Crystals that contain hafnium: maximum atomic spin moment, Fermi velocity and density of states near the Fermi level

For 9 crystals that contain hafnium, I computed the maximum atomic spin moment, Fermi velocity and density of states near the Fermi level with SIESTA at the PBEsol level, and the results are collected in the following table.

| crystal | structure | max. spin moment of an atom (μB) | mean Fermi velocity (×10⁵ m/s) | DOS within 0.2 eV of the Fermi level (states/eV per atom) |
|---|---|---|---|---|
| HfCoSi | half-Heusler | 0.36 | 1.682 | 1.57 |
| HfVN2 | Imm2 | 0.53 | 2.034 | 0.54 |
| HfVP2 | Imm2 | 0.00 | 2.059 | 0.88 |
| HfVSiC | R3m | 0.38 | 2.984 | 0.66 |
| HfCrC2 | P4/mmm | 1.78 | 3.145 | 0.55 |
| HfFe2W | P4/mmm | 1.08 | 3.225 | 0.77 |
| Zr2HfCr | Pmmm | 2.56 | 3.242 | 1.46 |
| HfCrCN | P4/mmm | 2.20 | 4.086 | 0.44 |
| HfCrN2 | P4/mmm | 2.67 | 6.079 | 0.33 |

As a tendency, the maximum atomic spin moment and the Fermi velocity rise together: the crystals whose maximum atomic spin moment is larger are mostly those whose Fermi velocity is higher. HfCoSi does not fit this tendency: its maximum atomic spin moment is larger than that of HfVP2 (0.36 μB against 0.00 μB), yet its Fermi velocity is lower (1.682 ×10⁵ m/s against 2.059 ×10⁵ m/s). The mean maximum atomic spin moment is 2.30 μB for the 4 crystals that contain chromium and 0.47 μB for the others.